# Calculated band gap and ionisation energy of films with (110) faces

The following table holds calculated values. It gives the band gap and ionisation energy for 6 films with (110) faces. The calculations used MS2 in GPAW. All structures had already been relaxed with r2SCAN. This is a different method from the one used for the values.

| crystal | crystal structure | film | band gap (eV) | ionisation energy (eV) |
|---|---|---|---|---|
| LiCl(110) | rock salt | 3.6 Å | 5.789 | 7.265 |
| LiGaSe2(110) | I-42d | 10.4 Å | 2.829 | 6.245 |
| AlN(110) | zinc blende | 10.8 Å | 2.867 | 5.612 |
| Li2Se(110) | antifluorite | 4.3 Å | 3.640 | 5.360 |
| SnC(110) | zinc blende | 9.0 Å, H-capped | 1.842 | 4.656 |
| TiRhAs(110) | half-Heusler | 4.1 Å | 0.390 | 4.218 |

The band gap ranges from 0.390 eV for TiRhAs(110) to 5.789 eV for LiCl(110). As a rule, a higher ionisation energy goes with a larger band gap in this table. Compare LiGaSe2(110) with Li2Se(110). The ionisation energy is higher for LiGaSe2(110) (6.245 eV against 5.360 eV). The band gap is smaller for LiGaSe2(110) (2.829 eV against 3.640 eV). This runs against the tendency. Of the crystals in the table, 3 contain lithium. For these, the band gap averages 4.086 eV. For the rest, it averages 1.700 eV.